We calculated the defect formation energy and maximum shift of a host atom of 14 boron interstitials in crystals that contain carbon with PBEsol, using VASP. The results are shown in the table below.

```
crystal    crystal structure                                                                      defect  defect formation energy (eV)  max. shift of a host atom (Å)
CsRbB2C14               Imm2                                            B interstitial, cell of 37 atoms                         5.806                           0.70
TiTaCN                   R3m                                            B interstitial, cell of 29 atoms                         3.511                           0.57
Zr3CN2                 P-3m1                                            B interstitial, cell of 25 atoms                         3.343                           0.46
Nb2CN                   R-3m                                            B interstitial, cell of 29 atoms                         3.296                           0.63
ZrTa2C3                 Immm                                            B interstitial, cell of 31 atoms                         3.026                           0.43
Ti3CN2                 P-3m1                                            B interstitial, cell of 25 atoms                         2.852                           0.45
HfTi2CN2                P3m1                                            B interstitial, cell of 25 atoms                         2.832                           0.44
NbC                   I4/mmm   B interstitial, +1.6% biaxial strain in the (001) plane, cell of 33 atoms                         2.478                           0.31
TiNbC2                P4/mmm                                            B interstitial, cell of 33 atoms                         2.297                           0.28
YB2C2                 P4/mbm                                            B interstitial, cell of 41 atoms                         2.261                           0.13
TaAl2C2             P6_3/mmc                                            B interstitial, cell of 41 atoms                         1.676                           0.20
WC                   WC type  B interstitial, −1.5% biaxial strain in the (0001) plane, cell of 37 atoms                         1.482                           0.06
Ta2C               CdI2 type                                            B interstitial, cell of 28 atoms                        -0.188                           0.12
NbVC                    P3m1                                            B interstitial, cell of 28 atoms                        -0.915                           0.09
```

There is a tendency in the table: where the defect formation energy is higher, the maximum shift of a host atom is usually larger as well. It is a tendency, not a strict law, so some crystals may not follow it. One exception is given by the B interstitial in TiTaCN and the B interstitial in Nb2CN, with values of defect formation energy of 3.511 eV and 3.296 eV and values of maximum shift of a host atom of 0.57 Å and 0.63 Å. Here the crystal with the higher defect formation energy, the B interstitial in TiTaCN, has the smaller maximum shift of a host atom. Among these crystals, the maximum shift of a host atom is largest for the B interstitial in CsRbB2C14, where it reaches 0.70 Å. It is smallest for the B interstitial in WC, at 0.06 Å. On average, the maximum shift of a host atom is 0.51 Å for the 5 crystals that contain nitrogen and 0.26 Å for all the others. The defects here are neutral, and their energies are given for atoms exchanged with the pure elements.